The table below covers 10 point defects in crystals that contain germanium. The defect formation energy and maximum gap near the Fermi level in it were calculated with rVV10, using the unnamed plane-wave code.

```
crystal      crystal structure                                                                       defect  defect formation energy (eV)  max. gap near the Fermi level (eV)
GeS2                      Ibam  S-on-Ge antisite, −2.4% biaxial strain in the (001) plane, cell of 36 atoms                         3.436                                 1.1
Ge3SnSe3S                   Pm                                                 Sn vacancy, cell of 31 atoms                         1.977                                 0.9
GeSnO2                  P4/nmm                                            Cu interstitial, cell of 33 atoms                         2.519                                 0.8
Sc2Ge2Te5                P-3m1                                                 Ge vacancy, cell of 35 atoms                         0.403                                 0.8
Ge2SnPbSe4                  Pm                                            Cu interstitial, cell of 33 atoms                         0.880                                 0.5
Ge2Sn2Se3S                  Pm                                   Se vacancy (site 4 of 6), cell of 31 atoms                         2.072                                 0.5
GeBi2Te4                  R-3m                                            Ge interstitial, cell of 29 atoms                         1.783                                 0.5
GeBi3SbTe7                P3m1                                             O interstitial, cell of 37 atoms                        -0.619                                 0.4
GeBi2Sb2Te7               P3m1                                   Bi vacancy (site 1 of 2), cell of 47 atoms                         2.188                                 0.3
ScGe2SbTe5                P3m1                                                 Sc vacancy, cell of 35 atoms                         4.123                                 0.3
```

For defect formation energy and maximum gap near the Fermi level, there's no clear pattern across the table. Averaged over the 3 crystals that contain antimony, the maximum gap near the Fermi level is 0.3 eV, while the others come to 0.7 eV.